For 12 crystals of three elements, the densities below were calculated with r2SCAN in the unnamed plane-wave code. The mean atomic mass needs no calculation of the crystal. The formula gives it.

| crystal | structure | mean atomic mass (u) | density (g/cm³) |
|---|---|---|---|
| Al2GaN3 | Cmc2_1 | 27.62 | 4.3 |
| TaNbW2 | Heusler | 160.38 | 15.9 |
| Mn2PdIr | P4/mmm | 102.13 | 11.7 |
| NaZnAs | P4/nmm | 54.43 | 4.5 |
| ZrTiSi2 | Pmc2_1 | 48.82 | 5.0 |
| LiAlGa | P6_3/mmc | 34.55 | 3.4 |
| LiAgO | half-Heusler | 43.60 | 5.7 |
| Mg3TeS2 | P3m1 | 44.11 | 2.8 |
| Ga2InN3 | P3m1 | 49.38 | 6.4 |
| MgZn4Te5 | R3m | 92.38 | 5.2 |
| TiWC2 | Pmm2 | 63.93 | 10.0 |
| Ti4Mo3N7 | C2/m | 41.24 | 7.0 |

The highest density belongs to TaNbW2, at 15.9 g/cm³, and the lowest density to Mg3TeS2, at 2.8 g/cm³. Crystals with a higher density mostly have a higher mean atomic mass. Ti4Mo3N7 and NaZnAs go against it. Although the density of Ti4Mo3N7 (7.0 g/cm³) is higher than that of NaZnAs (4.5 g/cm³), its mean atomic mass (41.24 u) is lower than the 54.43 u of NaZnAs. The lower density of NaZnAs comes from the room its atoms take up: volume per atom 20.164 Å³, compared with 9.751 Å³ for Ti4Mo3N7. This outweighs their greater mass.